Point defects in crystals that contain nitrogen: change in volume per atom and distance to the site's neighbours

This section treats 15 point defects in crystals that contain nitrogen. The table gives their change in volume per atom and distance to the site's neighbours, each computed with SevenNet-0 in SevenNet 0.13.0.

```
crystal,crystal structure,defect,change in volume (%),mean distance to neighbours (Å)
Si2GeN4,P2_1/m,"Ga-doped, cell of 28 atoms",2.354,1.89
Ge3N4,I-43d,"O-doped, cell of 28 atoms",0.539,1.95
WMoN2,P3m1,11.1% V,-0.583,2.01
ScAl2GaN4,Pm,"6.25% O, +1.6% biaxial strain in the (001) plane",0.267,2.05
TiNbCN,P3m1,"V-doped, cell of 36 atoms",-0.474,2.15
ScInN2,Pmn2_1,"C-doped, cell of 32 atoms",0.799,2.19
TiNb2CN2,P-3m1,"Mn-doped, cell of 24 atoms",-0.453,2.19
Sc3Al2N5,R-3m,25% Zn,2.355,2.24
Al3PN2,P3m1,8.33% Cd,0.817,2.29
MgTiN2,Pnma,"S-doped, cell of 32 atoms",3.011,2.32
Mg3MoN4,Pmn2_1,"Ag-doped, cell of 32 atoms",1.513,2.34
Hf3Ti2N5,C2/m,"P-doped, cell of 30 atoms",2.936,2.38
ZrTi2N3,I4/mmm,"Pb-doped, cell of 30 atoms",3.428,2.46
Zr2CN,P4/mmm,"S-doped, cell of 32 atoms",2.450,2.50
YIn3N4,Pm-3m,"Ge-doped, cell of 32 atoms",4.822,2.61
```

For the change in volume per atom, Ge-doped YIn3N4 marks the upper end of the table at 4.822 %, and WMoN2 with 11.1% V marks the lower end at -0.583 %. As a rule, though not without exception, the crystals with the larger distance to the site's neighbours also show the larger change in volume per atom. Mn-doped TiNb2CN2 and Ga-doped Si2GeN4 depart from the trend. With a distance to the site's neighbours of 2.19 Å, Mn-doped TiNb2CN2 exceeds Ga-doped Si2GeN4 (1.89 Å), yet the change in volume per atom of Mn-doped TiNb2CN2, -0.453 %, is smaller than that of Ga-doped Si2GeN4, 2.354 %.